### Table of lattice thermal conductivity at 300 K and Young's modulus for crystals that contain silicon

For 6 crystals that contain silicon, we calculated the lattice thermal conductivity at 300 K and Young's modulus with PBEsol, using VASP. The results are collected in the table below.

| crystal | lattice thermal conductivity at 300 K (W/(m K)) | Young's modulus (GPa) |
|---|---|---|
| SiC3 (P-4m2) | 227.8 | 607 |
| Si3N4 (I-43d) | 186.6 | 370 |
| Si7PbC8 (F-43m) | 117.7 | 367 |
| Si7Ge (Pmm2) | 51.3 | 149 |
| Si9Ge (Imm2) | 49.5 | 149 |
| AuSi2P3 (Imm2) | 7.9 | 120 |

SiC3 has the highest Young's modulus in the table, 607 GPa, and AuSi2P3 the lowest, 120 GPa. As a rule, the lattice thermal conductivity at 300 K tends to be higher where the Young's modulus is higher.